The band gap and maximum zone-centre phonon frequency without LO shift tabulated here were calculated for 10 crystals that contain barium. The calculations used r2SCAN and were run in the unnamed plane-wave code. The mean atomic mass is not a calculated result but follows directly from the chemical formula.

| crystal | structure | mean atomic mass (u) | band gap (eV) | max. phonon at Γ, no LO shift (cm⁻¹) |
|---|---|---|---|---|
| Ba2LaNbO6 | C2/m | 60 | 3.62 | 763.34 |
| Ba3Ta2O8 | R-3m | 69 | 5.22 | 879.17 |
| BaCaSn2O6 | Amm2 | 51 | 1.96 | 787.86 |
| Ba2HfTiO6 | Pmm2 | 60 | 2.84 | 712.28 |
| BaNa2SiTe4 | I-42m | 90 | 1.39 | 346.65 |
| Ba2HfS4 | I4/mmm | 83 | 1.18 | 358.54 |
| BaAl2 | P4/nmm | 64 | 0.00 | 291.55 |
| Ba2TaGaO6 | P4/mmm | 62 | 1.61 | 706.78 |
| BaZrSe3 | cubic perovskite | 93 | 0.41 | 209.92 |
| BaMoO3 | cubic perovskite | 56 | 0.00 | 531.49 |

If the table is divided according to whether the crystals contain oxygen, the 6 that do have a mean band gap of 2.54 eV and the rest 0.74 eV. The band gap and the maximum zone-centre phonon frequency without LO shift broadly rise together: entries whose band gap is larger mostly have a maximum zone-centre phonon frequency without LO shift that is higher too. BaNa2SiTe4 and BaMoO3 illustrate an exception: the band gap of BaNa2SiTe4 (1.39 eV) is larger than that of BaMoO3 (0.00 eV), but the maximum zone-centre phonon frequency without LO shift of BaNa2SiTe4 (346.65 cm⁻¹) is lower than that of BaMoO3 (531.49 cm⁻¹).